### Calculated surface energy and density of states near the Fermi level of films with (10-10) faces that contain molybdenum

Table entries give the surface energy and density of states near the Fermi level for 8 films with (10-10) faces that contain molybdenum. These values come from r2SCAN calculations carried out in VASP.

| crystal | crystal structure | film | surface energy (J/m²) | DOS within 0.2 eV of the Fermi level (states/eV per atom) |
|---|---|---|---|---|
| VMoN2(10-10) | P-3m1 | 7.2 Å | 2.3 | 0.63 |
| Al5Mo(10-10) | P6_322 | 4.2 Å | 2.0 | 0.63 |
| BaMo3Se3(10-10) | P6_3/m | 7.7 Å | 0.4 | 0.31 |
| Mo2C(10-10) | P-31m | 4.5 Å | 3.1 | 0.93 |
| NbMo2(10-10) | P-3m1 | 3.9 Å | 3.0 | 1.08 |
| TiMoN2(10-10) | P-3m1 | 9.8 Å | 2.0 | 0.41 |
| TiMoC2(10-10) | R-3m | 3.5 Å | 2.8 | 0.55 |
| Ti3Al2Mo(10-10) | P-3m1 | 7.7 Å | 2.4 | 0.83 |

The surface energy ranges from 0.4 J/m² for BaMo3Se3(10-10) to 3.1 J/m² for Mo2C(10-10). Where the surface energy is higher, the density of states near the Fermi level is mostly higher too. The tendency does not hold for TiMoC2(10-10) and VMoN2(10-10): TiMoC2(10-10) has the higher surface energy, 2.8 J/m² against 2.3 J/m², but a lower density of states near the Fermi level, 0.55 states/eV per atom against 0.63 states/eV per atom.